## Band gap and mean nearest-neighbour distance of films with (11-20) faces that contain antimony

For 12 films with (11-20) faces that contain antimony we calculated the band gap and mean nearest-neighbour distance with PBE, using CP2K, and the results are collected in the table below.

| crystal | crystal structure | film | band gap (eV) | mean nearest-neighbour distance (Å) |
|---|---|---|---|---|
| Ga2SbAs(11-20) | R3m | 8.3 Å | 0.77 | 2.54 |
| SbAs(11-20) | – | 10 Å, Sb at the surface | 0.00 | 2.65 |
| GaBSb2(11-20) | R3m | 4.1 Å | 0.94 | 2.33 |
| Ga5In3Sb2N10(11-20) | – | 8 Å, Sb at the surface | 1.36 | 1.98 |
| GaInSbAs(11-20) | R3m | 6.5 Å | 0.22 | 2.62 |
| TlSbTe2(11-20) | R-3m | 11.2 Å | 0.00 | 3.10 |
| Sn2Sb3As5(11-20) | – | 10 Å, Sn at the surface | 0.00 | 2.77 |
| Bi2Sb3(11-20) | – | 11 Å, Bi at the surface | 0.00 | 2.93 |
| Bi2Sb3As5(11-20) | – | 10 Å, Bi at the surface | 0.00 | 2.71 |
| Ge2Sb3(11-20) | – | 11 Å, Ge at the surface | 0.00 | 2.72 |
| GaInSbP(11-20) | R3m | 4.3 Å | 1.56 | 2.49 |
| AlGaSbP(11-20) | P3m1 | 8.2 Å | 1.17 | 2.44 |

The mean nearest-neighbour distance and the band gap broadly move in opposite directions: a larger mean nearest-neighbour distance usually comes with a smaller band gap. GaInSbP(11-20) and GaBSb2(11-20) run against this tendency. Although the mean nearest-neighbour distance of GaInSbP(11-20) is larger, 2.49 Å as against 2.33 Å, its band gap (1.56 eV) is larger than that of GaBSb2(11-20) (0.94 eV). The mean nearest-neighbour distance is largest for TlSbTe2(11-20) (3.10 Å) and smallest for Ga5In3Sb2N10(11-20) (1.98 Å).